## Computed values of band gaps for crystals of space group P-3m1 that contain oxygen

For this report I calculated the band gaps of 13 crystals of space group P-3m1 that contain oxygen with LDA, using FLEUR, and the results are collected in the table. Before these calculations, I had relaxed the crystal structures with PBEsol. The mean atomic mass follows from the formula of each crystal and was not obtained from the calculations.

```
crystal	mean atomic mass (u)	band gap (eV)
Eu2O3	70.38	0.0
Ce2HfO6	61.64	1.7
YScMn2O6	33.97	0.0
Y2O3	45.16	4.1
GaInCu2O4	46.95	0.5
YGa2InO6	43.92	1.9
La2O3	65.16	3.7
Sc2O3	27.58	3.4
ScGa2InO6	39.52	2.1
LuScMn2O6	42.58	0.0
Lu2SeO2	92.18	1.9
AlGaCu2O4	35.97	1.4
Sm2O3	69.74	0.0
```

The crystals Sc2O3 3.4 eV, Y2O3 4.1 eV, La2O3 3.7 eV differ only in one element, which moves down a group. Along this series the band gap does not change in one direction only. The band gap and the mean atomic mass do not seem to be related in any clear way here. Whether all of these crystals can be made is not something calculations of this kind can show, and some are known only on paper.